**On the density and minimum optical phonon frequency of crystals of two elements**

For 10 crystals of two elements, density and minimum optical phonon frequency were calculated with PBEsol in VASP and are tabulated below.

| crystal | structure | density (g/cm³) | min. optical phonon at Γ (cm⁻¹) |
|---|---|---|---|
| CrB2 | P6/mmm | 5.54 | 425.4 |
| Ti2Co | antifluorite | 5.51 | 244.3 |
| MoSi2 | P6_222 | 6.36 | 193.3 |
| KO2 | I4/mmm | 2.43 | 175.8 |
| YAl3 | Fm-3m | 3.61 | 155.1 |
| TaAs2 | C2/m | 10.35 | 124.0 |
| MgAl2 | cubic Laves | 2.34 | 114.2 |
| InC | wurtzite | 6.34 | 76.7 |
| TiS2 | P4_2/mnm | 3.28 | 53.1 |
| BaS2 | Cmcm | 3.63 | −45.9 |

With 10.35 g/cm³, TaAs2 tops the table in density. At the bottom is MgAl2, with 2.34 g/cm³. No clear link between the minimum optical phonon frequency and the density appears here. The table reports imaginary frequencies as negative numbers. Where they occur, the structure is not stable in this form.